## Calculated formation energy and volume per atom for crystals of space group I4/mcm that contain bismuth

PBE calculations in VASP supply the formation energy and volume per atom for the 9 crystals of space group I4/mcm that contain bismuth of this table. The column of mean atomic mass is taken from the formula of each crystal.

| crystal | mean atomic mass (u) | formation energy (eV/atom) | volume per atom (Å³) |
|---|---|---|---|
| Ti4MnBi2 | 94.91 | -0.272 | 19.96 |
| Ti4NiBi2 | 95.45 | -0.286 | 19.51 |
| Y5Ni2Bi | 96.36 | -0.470 | 25.15 |
| MnCr4Bi2 | 97.27 | 0.475 | 17.21 |
| Tb5Ni2Bi | 140.13 | -0.452 | 25.29 |
| Ho5Co2Bi | 143.94 | -0.360 | 24.66 |
| Er5Ni2Bi | 145.33 | -0.472 | 24.32 |
| Lu5Ni2Bi | 150.15 | -0.478 | 23.50 |
| Hf5Mn2Bi | 151.41 | -0.080 | 20.43 |

In most cases, a crystal with a larger volume per atom has a lower formation energy. One exception is Tb5Ni2Bi. It has a larger volume per atom than Lu5Ni2Bi, 25.29 Å³ against 23.50 Å³, but a higher formation energy, -0.452 eV/atom against -0.478 eV/atom. Averaged over the 3 crystals that contain manganese, the volume per atom is 19.20 Å³, against 23.74 Å³ for the rest. The largest volume per atom is found for Tb5Ni2Bi and the smallest for MnCr4Bi2, with 25.29 Å³ and 17.21 Å³.